For 11 crystals that contain indium, the density, formation energy and volume per atom were calculated with PBE using VASP and are given below.

\begin{tabular}{lrrrr}
\hline
crystal & structure & density (g/cm³) & formation energy (eV/atom) & volume per atom (Å³) \\
\hline
In4Ag3AuI4N4 & C2 & 6.4 & 0.2024 & 25.1 \\
InCu2Ag & P3m1 & 9.0 & 0.0602 & 16.1 \\
In4SbP2N & P-4m2 & 5.3 & 0.0274 & 25.5 \\
Ga3InBi3P & R3m & 6.5 & -0.0089 & 31.5 \\
InAu3O2 & Pmma & 10.1 & -0.1223 & 20.1 \\
AlGa2InSb4 & Pmm2 & 5.0 & -0.1402 & 31.7 \\
In10SbAsP8 & Pm & 4.8 & -0.1994 & 27.7 \\
GaIn2As3 & Cc & 5.3 & -0.2681 & 27.6 \\
Al3InAs3N & Cm & 4.2 & -0.2730 & 21.6 \\
Al3Ga2InP6 & Cm & 3.3 & -0.4858 & 21.7 \\
Sc2Al3GaIn2O12 & R3 & 5.2 & -2.5810 & 10.6 \\
\hline
\end{tabular}

With 10.1 g/cm³, InAu3O2 shows the highest density. Al3Ga2InP6 shows the lowest, with 3.3 g/cm³. A higher density mostly goes with a higher formation energy.

InAu3O2 departs from this trend: its density of 10.1 g/cm³ exceeds the 6.4 g/cm³ of In4Ag3AuI4N4, yet its formation energy of -0.1223 eV/atom is lower than the 0.2024 eV/atom of In4Ag3AuI4N4. Although GaIn2As3 and Sc2Al3GaIn2O12 share almost the same density (5.3 g/cm³, 5.2 g/cm³), their formation energies differ clearly, at -0.2681 eV/atom and -2.5810 eV/atom.

Volumes obtained with PBE tend to exceed experimental values by a small margin, which lowers the calculated densities accordingly.